Using VASP 6.6.1 and SCAN, we obtained the density, mean nearest-neighbour distance and formation energy of 7 crystals of space group Imm2 that contain germanium, listed in the table that follows.

| crystal | density (g/cm³) | mean nearest-neighbour distance (Å) | formation energy (eV/atom) |
|---|---|---|---|
| GeSn2Pb3 | 7.204 | 2.8205 | 0.11 |
| Ge5SnPb4 | 6.982 | 2.7108 | 0.18 |
| Ge9Pb | 5.832 | 2.4860 | 0.07 |
| Ge9Sn | 5.331 | 2.4769 | 0.02 |
| SiGe9 | 5.009 | 2.4367 | 0.01 |
| Si3GeSn2 | 4.391 | 2.4775 | 0.14 |
| Si4Ge5Sn | 4.367 | 2.4178 | 0.06 |

Of all the entries, GeSn2Pb3 reaches the highest density (7.204 g/cm³), while Si4Ge5Sn has the lowest density (4.367 g/cm³). Crystals with a higher density mostly show a larger mean nearest-neighbour distance too, although not every pair need follow this. Ge9Sn and Si3GeSn2 run against this pattern. Ge9Sn has the higher density (5.331 g/cm³ vs. 4.391 g/cm³), and still its mean nearest-neighbour distance, 2.4769 Å, is smaller than the 2.4775 Å found for Si3GeSn2.